**Table of elastic constant C44, transverse speed of sound, Poisson's ratio and longitudinal speed of sound for crystals of space group P3m1**

The table lists the elastic constant C44, transverse speed of sound, Poisson's ratio and longitudinal speed of sound of 18 crystals of space group P3m1. All values were calculated with r2SCAN in VASP 6.6.1.

```
crystal    C44 (GPa)  transverse speed of sound (km/s)  Poisson's ratio  longitudinal speed of sound (km/s)
AlBPN             90                               6.5             0.21                              10.754
Ga5InAs6          38                               2.8             0.24                               4.862
ScAlInN3         118                               4.7             0.25                               8.212
Ga2InSbP2         34                               2.8             0.25                               4.859
Al3SbAs2          35                               3.2             0.25                               5.554
Ga2InAs3          35                               2.7             0.25                               4.643
Al3SbAsP          36                               3.4             0.26                               5.975
Al2SbAs           30                               3.0             0.26                               5.312
AlGaBi2           20                               1.9             0.26                               3.400
Al2InSb3          25                               2.5             0.27                               4.364
AlIn2P3           34                               3.1             0.28                               5.587
AlTlAsP           27                               2.4             0.28                               4.402
MgZrN2            38                               4.0             0.32                               7.698
Mg3HgSeS3         16                               2.2             0.35                               4.598
YGaN2             26                               2.8             0.36                               6.003
AlIn3Sb3N         20                               1.7             0.37                               3.660
Cd4SeS3           14                               1.8             0.37                               4.027
Cd2HgS3           14                               1.7             0.37                               3.810
```

5 crystals in the table contain nitrogen. Their mean transverse speed of sound is 3.9 km/s. The others average 2.6 km/s. The longitudinal speed of sound tends to follow the transverse speed of sound. It is mostly higher where the transverse speed of sound is higher. Al3SbAs2 and YGaN2 break the tendency. With 3.2 km/s, the transverse speed of sound of Al3SbAs2 is higher than the 2.8 km/s of YGaN2. Its longitudinal speed of sound, 5.554 km/s, is lower than the 6.003 km/s of YGaN2. The tendency fails for AlGaBi2 and Cd2HgS3 too. With 1.9 km/s against 1.7 km/s, AlGaBi2 has the higher transverse speed of sound. Its longitudinal speed of sound, 3.400 km/s, is lower than the 3.810 km/s found for Cd2HgS3.